Change in volume per atom and distance to the site's neighbours for a set of point defects in crystals that contain mercury

Here you find 10 point defects in crystals that contain mercury with their change in volume per atom and distance to the site's neighbours, all calculated with r2SCAN using the unnamed plane-wave code.

```
crystal      crystal structure                      defect  change in volume (%)  mean distance to neighbours (Å)
Ag2HgSiS4                I-42m  Ga-doped, cell of 32 atoms                -0.628                             2.49
CuAgHgSnTe4                I-4  Mg-doped, cell of 40 atoms                 1.889                             2.79
MgHg3Te4                 I-42m  Cd-doped, cell of 32 atoms                -0.038                             2.84
CdHgTeSe                   R3m  As-doped, cell of 28 atoms                -0.669                             2.58
CdHg2Te2Se                P3m1  As-doped, cell of 24 atoms                -0.938                             2.60
Cd3Hg2Se2S3                R3m   I-doped, cell of 40 atoms                 2.796                             2.99
CaHgGeSe3                  P-6  Ga-doped, cell of 36 atoms                -1.915                             2.31
ZnCdHg4Se6                  Cm                     4.17% P                -0.791                             2.42
ZnCd5Hg2Se8                 Cm  As-doped, cell of 32 atoms                -0.271                             2.58
CuAgHgSnS4                 I-4  In-doped, cell of 32 atoms                -0.083                             2.48
```

No crystal in the table has a change in volume per atom above that of I-doped Cd3Hg2Se2S3 (2.796 %) or below that of Ga-doped CaHgGeSe3 (-1.915 %). On the whole, change in volume per atom rises with distance to the site's neighbours in this table, though not in every case. Not every pair fits. The change in volume per atom of As-doped CdHg2Te2Se is smaller than that of In-doped CuAgHgSnS4 (-0.938 % against -0.083 %), although the distance to the site's neighbours of As-doped CdHg2Te2Se is larger (2.60 Å against 2.48 Å).